The table lists the formation energy, density and lattice parameter a of 12 crystals of space group Pm-3m that contain carbon, as calculated with PBE in GPAW 26.7.0.

\begin{tabular}{lrrr}
\hline
crystal & formation energy (eV/atom) & density (g/cm³) & a (Å) \\
\hline
Hf3NbC4 & -0.8992 & 11.464 & 4.6101 \\
Hf3TaC4 & -0.9257 & 12.996 & 4.6054 \\
Hf3MoC4 & -0.6837 & 11.761 & 4.5778 \\
Sc3CdC & -0.5054 & 4.544 & 4.5590 \\
Sc3GaC & -0.7069 & 4.008 & 4.4771 \\
TiTa3C4 & -0.7592 & 12.053 & 4.4480 \\
NbV3C4 & -0.4529 & 6.289 & 4.2648 \\
CdNi3C & -0.0116 & 8.672 & 3.8606 \\
ZnNi3C & -0.0774 & 7.851 & 3.7707 \\
AlFe3C & -0.1574 & 6.413 & 3.7676 \\
LiNi3C & -0.0804 & 6.101 & 3.7582 \\
AlCo3C & -0.2267 & 6.909 & 3.7294 \\
\hline
\end{tabular}

The lattice parameter a ranges from 3.7294 Å for AlCo3C to 4.6101 Å for Hf3NbC4. A tendency is seen for the lattice parameter a to fall as the formation energy rises: a higher formation energy mostly goes with a smaller lattice parameter a. This tendency is not followed by CdNi3C and AlCo3C. Although CdNi3C has the higher formation energy (-0.0116 eV/atom, compared with -0.2267 eV/atom for AlCo3C), its lattice parameter a of 3.8606 Å is larger than the 3.7294 Å of AlCo3C. For the 3 entries that contain nickel, the mean lattice parameter a comes to 3.7965 Å. The other entries give a mean of 4.3377 Å.